# The transverse speed of sound, Poisson's ratio, longitudinal speed of sound and band gap of crystals that contain silicon

The following table gives the transverse speed of sound, Poisson's ratio, longitudinal speed of sound and band gap of 7 crystals that contain silicon. Every value in it was calculated with LDA in SIESTA.

| crystal | structure | transverse speed of sound (km/s) | Poisson's ratio | longitudinal speed of sound (km/s) | band gap (eV) |
|---|---|---|---|---|---|
| Mg2SiGeO6 | C2/m | 4.779 | 0.270 | 8.516 | 3.6 |
| MgSiN2 | I-42d | 5.478 | 0.272 | 9.793 | 3.4 |
| Sr2SiGeO6 | Fm-3m | 5.009 | 0.203 | 8.206 | 1.2 |
| Zn2SiSnP4 | I-4 | 3.423 | 0.268 | 6.083 | 1.0 |
| CoSi | P2_13 | 4.418 | 0.275 | 7.929 | 0.0 |
| IrSi2 | fluorite | 1.643 | 0.439 | 4.969 | 0.0 |
| LiCo2Si | Heusler | 4.528 | 0.229 | 7.638 | 0.0 |

Where the band gap is larger, the longitudinal speed of sound is mostly higher as well. I would point to Zn2SiSnP4 and CoSi as a case that goes against this. Although Zn2SiSnP4 has the larger band gap (1.0 eV, compared with 0.0 eV), its longitudinal speed of sound (6.083 km/s) is lower than that of CoSi (7.929 km/s).